Calculated Fermi velocity and density of states near the Fermi level of crystals that contain copper

This table brings together the Fermi velocity and density of states near the Fermi level of 8 crystals that contain copper. The numbers come from calculations with optB86b-vdW in VASP. We took structures that had already been relaxed with r2SCAN. Unlike the other columns, the mean atomic mass is taken straight from the formula.

```
crystal             mean Fermi velocity (×10⁵ m/s)  mean atomic mass (u)  DOS within 0.2 eV of the Fermi level (states/eV per atom)
CoCu2Sn (Heusler)                            3.745                  76.2                                                        0.8
Cu3Au (Cu3Au type)                           8.634                  96.9                                                        0.3
ZrCu (Cmcm)                                  2.373                  77.4                                                        1.0
Cu2AuSn (Heusler)                           10.970                 110.7                                                        0.3
Cu3Pd (Cu3Au type)                           6.897                  74.3                                                        0.4
NiCu2Sn (Heusler)                            7.590                  76.1                                                        0.4
AlCuAg (Imm2)                               10.925                  66.1                                                        0.2
ZnCuAgPt (Pmm2)                              8.621                 108.0                                                        0.3
```

The highest Fermi velocity belongs to Cu2AuSn and the lowest Fermi velocity to ZrCu, with 10.970 ×10⁵ m/s and 2.373 ×10⁵ m/s respectively. As a rule, though not without exceptions, a crystal with a higher Fermi velocity in this table has a lower density of states near the Fermi level. An exception to this trend shows up with Cu2AuSn and AlCuAg. Although Cu2AuSn has the higher Fermi velocity of the two (10.970 ×10⁵ m/s against 10.925 ×10⁵ m/s), its density of states near the Fermi level is higher, at 0.3 states/eV per atom against 0.2 states/eV per atom.